The table lists minimum direct gaps for 6 crystals of space group P-1, calculated with LDA in GPAW 26.7.0. Structures were relaxed beforehand with PBE+D3(BJ). Only the mean atomic mass is not a calculated quantity, as it is set by the formula.

```
crystal     minimum direct gap (eV)  mean atomic mass (u)
P2S3                           1.75                    32
BiPF10                         1.72                    36
As2S3                          1.67                    49
ReSeS                          1.16                    99
LiAgAu2Br8                     0.50                    96
TeI                            0.31                   127
```

A larger minimum direct gap mostly goes with a lower mean atomic mass. This does not hold for ReSeS and LiAgAu2Br8. Although ReSeS has the larger minimum direct gap (1.16 eV against 0.50 eV), its mean atomic mass of 99 u is higher than the 96 u of LiAgAu2Br8. For the 3 entries that contain sulfur, the mean minimum direct gap comes to 1.53 eV, compared with 0.84 eV for the rest.